### Calculated volume per atom and density of crystals that contain rhodium

We calculated the volume per atom and density of 8 crystals that contain rhodium with rVV10. The runs were done in the unnamed code. The table shows the results. The mean atomic mass comes from the formula, not from the calculations.

\begin{tabular}{lrrr}
\hline
crystal & volume per atom (Å³) & density (g/cm³) & mean atomic mass (u) \\
\hline
RhTe2 (CdI2 type) & 25.548 & 7.8 & 119.37 \\
Zr2AlRh4Bi (R-3m) & 17.803 & 9.7 & 103.76 \\
Zr2AlRh4Pb (R-3m) & 17.501 & 9.8 & 103.53 \\
Zr2AlRh4Sb (R-3m) & 17.172 & 9.0 & 92.85 \\
ScRh (CsCl type) & 17.031 & 7.2 & 73.93 \\
Zr2AlRh4As (R-3m) & 16.521 & 8.7 & 87.00 \\
Al4RhRu3 (Im-3m) & 13.725 & 7.8 & 64.26 \\
Al4RhRu3 (P4/mmm) & 13.720 & 7.8 & 64.26 \\
\hline
\end{tabular}

The volume per atom ranges from 13.720 Å³ for Al4RhRu3 (P4/mmm) to 25.548 Å³ for RhTe2. Crystals with a higher mean atomic mass mostly have a larger volume per atom. Compare Zr2AlRh4As and ScRh. Zr2AlRh4As has a higher mean atomic mass, 87.00 u against 73.93 u. Yet its volume per atom is smaller, 16.521 Å³ against 17.031 Å³.